For 10 films that contain silicon we list here the electron affinity, minimum direct gap and ionisation energy, which were obtained from calculations with optB88-vdW, carried out in SIESTA 5.4.2. All structures had first been relaxed with PBE, and the present calculations were carried out on these relaxed structures.

| crystal | crystal structure | film | electron affinity (eV) | minimum direct gap (eV) | ionisation energy (eV) |
|---|---|---|---|---|---|
| TiPtSi(110) | half-Heusler | 10.4 Å | 3.89 | 0.2 | 4.1 |
| SiGe5(010) | Imm2 | 18.2 Å, H-capped | 4.00 | 0.7 | 4.5 |
| ZrSiC2(11-20) | P6_3mc | 8.3 Å | 2.67 | 1.1 | 3.6 |
| ZnSiN2(11-20) | R3m | 9.2 Å | 4.37 | 1.2 | 5.6 |
| Si5Ge(11-20) | P3m1 | 5.9 Å, H-capped | 3.44 | 1.6 | 5.0 |
| SiC(110) | zinc blende | 4.6 Å, H-capped | 2.59 | 3.1 | 5.5 |
| MgSiN2(010) | Pna2_1 | 16.2 Å | 2.48 | 3.3 | 5.6 |
| Si2CN4(100) | Aea2 | 13.8 Å | 3.06 | 3.7 | 6.7 |
| SiO2(0001) | P3_121 | 12.9 Å | 4.89 | 3.8 | 8.6 |
| SiGeO4(110) | C222_1 | 5.1 Å | 4.44 | 4.2 | 8.6 |

The largest minimum direct gap in the table belongs to SiGeO4(110) and the smallest to TiPtSi(110), the two values being 4.2 eV and 0.2 eV. Comparing the minimum direct gap with the ionisation energy, one finds that the two mostly rise together, a larger minimum direct gap going with a higher ionisation energy in most of the table. Compare SiC(110) and ZnSiN2(11-20). Although the minimum direct gap of SiC(110) is larger (3.1 eV against 1.2 eV), its ionisation energy (5.5 eV) is lower than the 5.6 eV of ZnSiN2(11-20).